## Crystals with the rock-salt structure compared by density of states near the Fermi level and lattice parameter a

The following table gathers the density of states near the Fermi level and lattice parameter a of 20 crystals with the rock-salt structure. All values come from calculations with optB88-vdW, carried out in CP2K.

```
crystal  DOS within 0.2 eV of the Fermi level (states/eV per atom)  a (Å)
MoN                                                          0.894  4.349
AlSb                                                         0.612  5.832
LaBi                                                         0.150  6.679
AlAs                                                         0.434  5.337
HgSe                                                         0.581  5.838
TiAs                                                         0.836  5.211
ScBi                                                         0.187  6.048
TiC                                                          0.148  4.338
TaP                                                          0.691  5.072
TaSi                                                         0.584  5.160
BP                                                           0.381  4.357
NbC                                                          0.381  4.508
LuBi                                                         0.143  6.241
GaSe                                                         0.459  5.581
AlP                                                          0.345  5.089
GaS                                                          0.450  5.303
ZrP                                                          0.470  5.311
AgF                                                          0.614  4.975
TiN                                                          0.432  4.251
AuF                                                          0.879  5.025
```

The density of states near the Fermi level ranges from 0.143 states/eV per atom for LuBi up to 0.894 states/eV per atom for MoN. Comparing the density of states near the Fermi level with the lattice parameter a, we find no clear pattern connecting the two for these crystals. Among the crystals, 3 contain bismuth. Their density of states near the Fermi level averages 0.160 states/eV per atom, and that of the others averages 0.541 states/eV per atom. In the series AlP 0.345 states/eV per atom, AlAs 0.434 states/eV per atom, AlSb 0.612 states/eV per atom, only one element changes, moving down a group of the periodic table, and the density of states near the Fermi level rises at every step. Although the density of states near the Fermi level of AlAs, 0.434 states/eV per atom, is close to that of TiN, 0.432 states/eV per atom, the lattice parameter a of the two is clearly different: 5.337 Å against 4.251 Å.